Volume per atom and density of crystals that contain tungsten

The table lists the volume per atom and density of 11 crystals that contain tungsten. All values were calculated with HSE12s in the unnamed code.

```
crystal   structure  volume per atom (Å³)  density (g/cm³)
W2C           P-31m                12.258             17.1
CoW       CsCl type                13.664             14.8
WMo3N4        P-3m1                 9.722             11.3
VWB4           Pmma                 8.119              9.5
NbW2Si6        C222                13.548              8.6
V3WSi2         Fmm2                13.229              8.2
Zr3WSi2        Fmm2                17.602              8.1
TiWSi4         F222                13.536              7.0
GaWS4          C2/m                19.225              5.5
AlGaW2S8         Cm                19.051              5.2
AlWS4          C2/m                18.864              5.0
```

The largest value of the density is 17.1 g/cm³, for W2C. The smallest is 5.0 g/cm³, for AlWS4. The volume per atom and the density tend to move in opposite directions. A larger volume per atom mostly goes with a lower density.

CoW is an exception. Its volume per atom is larger than that of V3WSi2 (13.664 Å³ against 13.229 Å³). But its density is higher: 14.8 g/cm³ against 8.2 g/cm³. Why is CoW denser than V3WSi2 although its atoms take more room? Its atoms are heavier on average: 121.4 u against 65.5 u. Density is mean atomic mass over volume per atom, so this decides it. W2C and VWB4 are another exception. W2C has the larger volume per atom (12.258 Å³ against 8.119 Å³), but its density is higher: 17.1 g/cm³ against 9.5 g/cm³. W2C has the larger volume per atom, yet it is denser than VWB4. The reason is its heavier atoms. The mean atomic mass is 126.6 u for W2C and 46.3 u for VWB4. The volume per atom of CoW is 13.664 Å³, that of NbW2Si6 is 13.548 Å³. These are almost equal. The density, however, is 14.8 g/cm³ for CoW and 8.6 g/cm³ for NbW2Si6.